## Band gap and effective hole mass across crystals of space group P-43m

This table lists the band gap and effective hole mass of 10 crystals of space group P-43m. We calculate all values with r2SCAN in VASP. The calculations start from structures already relaxed with PBEsol.

<table>
<tr><th>crystal</th><th>band gap (eV)</th><th>hole mass (mₑ)</th></tr>
<tr><td>Sr4GeBr4</td><td>0.434</td><td>0.5</td></tr>
<tr><td>GaB3P4</td><td>0.562</td><td>0.2</td></tr>
<tr><td>Si3Ge5</td><td>0.669</td><td>0.1</td></tr>
<tr><td>Mg4GeBr4</td><td>1.137</td><td>0.4</td></tr>
<tr><td>Ge3C5</td><td>1.238</td><td>0.5</td></tr>
<tr><td>Ga3BP4</td><td>1.374</td><td>0.3</td></tr>
<tr><td>Si3C5</td><td>1.651</td><td>0.5</td></tr>
<tr><td>Si3PbC4</td><td>2.376</td><td>0.6</td></tr>
<tr><td>Mg3CdO4</td><td>2.633</td><td>1.5</td></tr>
<tr><td>Na5Li3Te4</td><td>3.043</td><td>0.7</td></tr>
</table>

A larger band gap generally goes with a larger effective hole mass in this table. The tendency does not hold for Ga3BP4 and Sr4GeBr4. Although Ga3BP4 has a larger band gap (1.374 eV, against 0.434 eV for Sr4GeBr4), its effective hole mass of 0.3 mₑ is smaller than the 0.5 mₑ of Sr4GeBr4. The mean band gap is 0.870 eV among the 4 crystals that contain germanium and 1.940 eV among the others. Sr4GeBr4 shows the smallest band gap (0.434 eV), while Na5Li3Te4 shows the largest (3.043 eV).